**Point defects in crystals that contain tungsten and their distance to the site's neighbours and change in volume per atom**

We calculated the distance to the site's neighbours and change in volume per atom of 9 point defects in crystals that contain tungsten with PET-OMAD-S, using UPET 0.3.1, and the results are listed below.

```
crystal  crystal structure                      defect  mean distance to neighbours (Å)  change in volume (%)
WN                 WC type   P-doped, cell of 36 atoms                            2.331                   2.6
NbWMo                 P3m1  Pb-doped, cell of 27 atoms                            2.837                   1.2
WMoO6                 P4mm  Cr-doped, cell of 32 atoms                            1.764                  -1.5
W2MoSi6               C222                      25% Nb                            2.632                   1.2
W                    Pm-3n                    3.12% Ti                            2.921                  -0.1
WMoSi4                  P2  Ta-doped, cell of 36 atoms                            2.635                   0.6
Al5W                P6_322  In-doped, cell of 36 atoms                            2.827                   1.2
WMoC2                P-3m1   S-doped, cell of 36 atoms                            2.334                   2.0
TiWN2                P-6m2                     12.5% C                            2.151                   0.7
```

W with 3.12% Ti comes out on top in distance to the site's neighbours, at 2.921 Å, while Cr-doped WMoO6 sits at the bottom with 1.764 Å. In this table there is no clear relation between distance to the site's neighbours and change in volume per atom.